Calculated Fermi velocity and mean nearest-neighbour distance of elemental crystals

Calculated values of Fermi velocity and mean nearest-neighbour distance are given for 16 elemental crystals. All calculations were carried out in VASP at the r2SCAN+D4 level.

```
crystal	structure	mean Fermi velocity (×10⁵ m/s)	mean nearest-neighbour distance (Å)
Se	Pm-3m	16.8	2.80
Al	fcc	15.4	2.81
Ag	R-3m	14.0	2.87
Li	bcc	9.1	3.01
In	Pm-3m	13.9	3.03
Sb	Pm-3m	16.7	3.07
Bi	Pm-3m	17.9	3.24
In	bcc	15.7	3.24
Sb	fcc	14.4	3.35
Na	bcc	11.1	3.68
Ca	fcc	4.5	3.93
Ba	bcc	4.0	4.38
K	bcc	8.9	4.60
Rb	I4_1/amd	6.5	4.72
K	fcc	8.7	4.75
Rb	hcp	8.0	5.10
```

Among the listed crystals, the mean nearest-neighbour distance of Rb (hcp) is largest and that of Se is smallest, with 5.10 Å and 2.80 Å respectively. A tendency is seen for the Fermi velocity to be lower where the mean nearest-neighbour distance is larger. Against this tendency, the Fermi velocity of Bi (17.9 ×10⁵ m/s) is higher than that of Ag (14.0 ×10⁵ m/s), even though the mean nearest-neighbour distance of Bi (3.24 Å) is larger than that of Ag (2.87 Å). Although the mean nearest-neighbour distance is almost equal for Li and Sb (Pm-3m), at 3.01 Å and 3.07 Å, the Fermi velocity differs markedly: 9.1 ×10⁵ m/s for Li against 16.7 ×10⁵ m/s for Sb (Pm-3m).